We now look at 9 crystals of space group I4_1/a. Their volume per atom and lattice parameter c, as given below, come from LDA calculations carried out in GPAW.

```json
[
  {"crystal": "SrMoO4", "volume per atom (Å³)": 13.7, "c (Å)": 11.65},
  {"crystal": "ZrGeO4", "volume per atom (Å³)": 10.1, "c (Å)": 10.41},
  {"crystal": "SbAsO4", "volume per atom (Å³)": 11.7, "c (Å)": 11.28},
  {"crystal": "MoPbO4", "volume per atom (Å³)": 13.9, "c (Å)": 11.70},
  {"crystal": "BaWO4", "volume per atom (Å³)": 15.8, "c (Å)": 12.32},
  {"crystal": "GeSnO4", "volume per atom (Å³)": 10.1, "c (Å)": 10.56},
  {"crystal": "CaSeO4", "volume per atom (Å³)": 11.8, "c (Å)": 11.36},
  {"crystal": "CaMoO4", "volume per atom (Å³)": 12.1, "c (Å)": 11.09},
  {"crystal": "WPbO4", "volume per atom (Å³)": 14.1, "c (Å)": 11.64}
]
```

Crystals with a larger lattice parameter c mostly have a larger volume per atom as well, although this is a tendency rather than a strict rule. Not every pair follows this. Although SrMoO4 has a larger lattice parameter c than WPbO4 (11.65 Å against 11.64 Å), its volume per atom is smaller (13.7 Å³ against 14.1 Å³).